# Crystals that contain lithium: entropy at 298 K, c-axis thermal expansion coefficient at 300 K and maximum zone-centre phonon frequency without LO shift

So what we're looking at is entropy at 298 K, c-axis thermal expansion coefficient at 300 K and maximum zone-centre phonon frequency without LO shift for 19 crystals that contain lithium, all calculated with PET-OMAD-S in UPET.

<table>
<tr><th>crystal</th><th>structure</th><th>entropy at 298 K (J/(K·mol of atoms))</th><th>c-axis thermal expansion coefficient at 300 K (×10⁻⁶/K)</th><th>max. phonon at Γ, no LO shift (cm⁻¹)</th></tr>
<tr><td>KLiTe</td><td>P4/nmm</td><td>39</td><td>60.54</td><td>327.7</td></tr>
<tr><td>LiNbO3</td><td>R-3</td><td>19</td><td>40.51</td><td>755.9</td></tr>
<tr><td>LiMg</td><td>WC type</td><td>28</td><td>34.96</td><td>312.2</td></tr>
<tr><td>LiIO3</td><td>P6_3</td><td>22</td><td>31.83</td><td>730.7</td></tr>
<tr><td>Li3Al2</td><td>R-3m</td><td>23</td><td>30.83</td><td>381.1</td></tr>
<tr><td>BaLiAs</td><td>P-6m2</td><td>37</td><td>27.45</td><td>345.9</td></tr>
<tr><td>Li3As</td><td>P6_3/mmc</td><td>24</td><td>26.42</td><td>457.8</td></tr>
<tr><td>LiIr</td><td>WC type</td><td>28</td><td>25.71</td><td>452.2</td></tr>
<tr><td>LiBeP</td><td>P4/nmm</td><td>18</td><td>25.58</td><td>615.1</td></tr>
<tr><td>LiNbS2</td><td>P6_3/mmc</td><td>22</td><td>24.20</td><td>399.7</td></tr>
<tr><td>LiYTe2</td><td>R-3m</td><td>40</td><td>22.30</td><td>227.6</td></tr>
<tr><td>Li3N</td><td>P6_3/mmc</td><td>14</td><td>22.11</td><td>619.2</td></tr>
<tr><td>LiNbO2</td><td>P6_3/mmc</td><td>15</td><td>22.06</td><td>674.2</td></tr>
<tr><td>LiCoO2</td><td>R-3m</td><td>13</td><td>18.95</td><td>593.5</td></tr>
<tr><td>LiGaO2</td><td>R-3m</td><td>17</td><td>16.50</td><td>567.3</td></tr>
<tr><td>LiHF2</td><td>R-3m</td><td>17</td><td>12.53</td><td>1799.1</td></tr>
<tr><td>LiTaO3</td><td>P6_322</td><td>17</td><td>12.12</td><td>847.0</td></tr>
<tr><td>BaLiSb</td><td>P6_3/mmc</td><td>41</td><td>12.04</td><td>325.3</td></tr>
<tr><td>LiPt</td><td>WC type</td><td>28</td><td>9.13</td><td>444.2</td></tr>
</table>

A crystal with a higher maximum zone-centre phonon frequency without LO shift here usually has a lower entropy at 298 K, though it isn't a strict rule. Not every crystal fits, though. LiNbO3 has a maximum zone-centre phonon frequency without LO shift of 755.9 cm⁻¹ against 593.5 cm⁻¹ for LiCoO2, but its entropy at 298 K, at 19 J/(K·mol of atoms), is higher than the 13 J/(K·mol of atoms) of LiCoO2. Another case of the same kind is LiIO3 next to LiGaO2. Here LiIO3 sits at 730.7 cm⁻¹ in maximum zone-centre phonon frequency without LO shift and LiGaO2 at 567.3 cm⁻¹, so LiIO3 is the one whose maximum zone-centre phonon frequency without LO shift is higher. Even so, LiIO3 has an entropy at 298 K of 22 J/(K·mol of atoms), which is higher than the 17 J/(K·mol of atoms) of LiGaO2.